# Crystals that contain phosphorus: formation energy, mean nearest-neighbour distance and extinction coefficient at 589 nm

The formation energy, mean nearest-neighbour distance and extinction coefficient at 589 nm of 13 crystals that contain phosphorus were calculated with HSE06. The program was VASP. The results are in the table. Note the mean atomic mass column. It is taken from the formula, not from the calculations.

| crystal | structure | formation energy (eV/atom) | mean nearest-neighbour distance (Å) | extinction coefficient at 589 nm | mean atomic mass (u) |
|---|---|---|---|---|---|
| MgP4 | P2_1/c | −0.3796 | 2.261 | 0.071 | 29.6 |
| CdGeP2 | I-42d | −0.1539 | 2.392 | 0.115 | 61.7 |
| B2AsP | P-4m2 | −0.2934 | 1.994 | 0.003 | 31.9 |
| Mg2AsP7 | P1 | −0.3595 | 2.274 | 0.097 | 34.0 |
| MgAs3P | Pc | −0.3057 | 2.394 | 0.297 | 56.0 |
| Mg3BeGe4P8 | C2 | −0.3257 | 2.328 | 0.010 | 38.8 |
| ZnSnP2 | I-42d | −0.2504 | 2.427 | 0.131 | 61.5 |
| MgPbP2 | I-42d | −0.1635 | 2.559 | 0.549 | 73.4 |
| MgSiP2 | I-42d | −0.4943 | 2.320 | 0.000 | 28.6 |
| MgAs2P2 | P2_1/c | −0.3101 | 2.352 | 0.185 | 47.2 |
| MgBe3Ge4P8 | C2 | −0.3093 | 2.228 | 0.003 | 36.9 |
| MgGeP2 | I-42d | −0.3755 | 2.380 | 0.000 | 39.7 |
| CuSiPS | R3m | −0.4180 | 2.168 | 0.132 | 38.7 |

As a rule, the mean atomic mass is higher in the crystals whose extinction coefficient at 589 nm is higher. The rule is not strict. Not every pair follows the trend. Take MgP4 and MgGeP2, with an extinction coefficient at 589 nm of 0.071 and 0.000. The mean atomic mass values are 29.6 u and 39.7 u. So the mean atomic mass of MgP4 is lower, against the trend.

Likewise, MgAs2P2 does not follow the trend when set beside CdGeP2. It has a higher extinction coefficient at 589 nm (0.185 against 0.115). Yet its mean atomic mass is lower (47.2 u against 61.7 u). ZnSnP2 and CuSiPS have nearly the same extinction coefficient at 589 nm, 0.131 and 0.132. Their mean atomic mass differs clearly: 61.5 u against 38.7 u.